Computed longitudinal speed of sound, band gap and density of states near the Fermi level across crystals that contain lithium

For 7 crystals that contain lithium, the longitudinal speed of sound, band gap and density of states near the Fermi level shown below come from calculations with WC, run in SIESTA.

```
crystal             longitudinal speed of sound (km/s)  band gap (eV)  DOS within 0.2 eV of the Fermi level (states/eV per atom)
LiPd (WC type)                                    4.51           0.00                                                      0.312
LiPd (R-3m)                                       4.44           0.00                                                      0.319
Li2Ag (P6/mmm)                                    3.85           0.00                                                      0.361
Li3Cu (Cu3Au type)                                4.46           0.00                                                      0.362
Li2Zn (P6/mmm)                                    4.71           0.00                                                      0.374
LiPdSn2 (Heusler)                                 3.57           0.00                                                      0.462
Li2NbF6 (P-31m)                                   5.28           0.00                                                      1.522
```

Li2NbF6 tops the list for longitudinal speed of sound with 5.28 km/s, while LiPdSn2 comes last with 3.57 km/s. In this table, longitudinal speed of sound and density of states near the Fermi level show no clear relation to each other.